Crystals of space group I4/mmm: Fermi velocity and mean nearest-neighbour distance

For 10 crystals of space group I4/mmm, the following table gives the Fermi velocity and mean nearest-neighbour distance as calculated with r2SCAN+rVV10 in VASP.

```
crystal  mean Fermi velocity (×10⁵ m/s)  mean nearest-neighbour distance (Å)
TiMo2                             4.896                                 2.69
TaAu2                             4.215                                 2.82
HfAu2                             3.258                                 2.89
AgPt2                             3.523                                 2.76
Cu2Pt                             8.463                                 2.51
YAu2                              6.909                                 2.99
ScCu2                             5.363                                 2.65
Au                               14.614                                 2.86
TaW2                              7.794                                 2.74
VAl3                              2.038                                 2.64
```

Looking down the mean nearest-neighbour distance column, the largest value belongs to YAu2 (2.99 Å) and the smallest to Cu2Pt (2.51 Å). The mean nearest-neighbour distance does not follow the Fermi velocity in any obvious way across this set of crystals.